# Crystals that contain nitrogen: bulk modulus and volume per atom

For 9 crystals that contain nitrogen, we calculated the bulk modulus and volume per atom with PET-OMAD-S in UPET, and the results are gathered in the table below.

| crystal | bulk modulus (GPa) | volume per atom (Å³) |
|---|---|---|
| Si3N4 (I-43d) | 250 | 9.62 |
| TaNbN2 (Imm2) | 308 | 10.65 |
| Zr3HfN4 (P-3m1) | 230 | 11.63 |
| YSc4N5 (Immm) | 193 | 11.79 |
| Hf5SiN8 (F-43m) | 228 | 12.19 |
| CaMgC2N4 (C2/m) | 85 | 12.48 |
| ScAl2GaIn2N6 (Cm) | 162 | 12.75 |
| Zr3Hf3N4 (C2/m) | 188 | 13.88 |
| YN (rock salt) | 157 | 14.30 |

The largest volume per atom in the table belongs to YN (14.30 Å³). The smallest volume per atom belongs to Si3N4 (9.62 Å³). There is a general tendency for the volume per atom to be smaller in crystals whose bulk modulus is higher. Compare Zr3Hf3N4 with CaMgC2N4. Although the bulk modulus of Zr3Hf3N4 (188 GPa) is higher than that of CaMgC2N4 (85 GPa), the volume per atom of Zr3Hf3N4 (13.88 Å³) is larger than that of CaMgC2N4 (12.48 Å³).